Calculated band gaps of crystals of space group P2_1/c that contain oxygen

The table lists the band gaps of 11 crystals of space group P2_1/c that contain oxygen, calculated with PBEsol in GPAW. All crystal structures had first been relaxed with r2SCAN. The formula alone fixes the mean atomic mass, so it is not a result of the calculations.

| crystal | band gap (eV) | mean atomic mass (u) |
|---|---|---|
| NaHSO4 | 5.9 | 17.2 |
| LiBO2 | 5.7 | 12.4 |
| NaBO2 | 4.6 | 16.4 |
| K6Si2O7 | 3.6 | 26.9 |
| NaCO2 | 3.3 | 16.7 |
| SiGeO4 | 2.9 | 27.5 |
| NaTeHO4 | 2.4 | 30.8 |
| Ba2Bi2O5 | 1.9 | 85.8 |
| TaNO | 1.9 | 70.3 |
| CuBO2 | 1.5 | 26.6 |
| WO2 | 0.0 | 71.9 |

At 5.9 eV, the band gap of NaHSO4 is the largest. At 0.0 eV, that of WO2 is the smallest. As a tendency, the mean atomic mass is lower where the band gap is larger. An exception: NaTeHO4 has a larger band gap than CuBO2 (2.4 eV against 1.5 eV), and still its mean atomic mass of 30.8 u is higher than that of CuBO2, 26.6 u.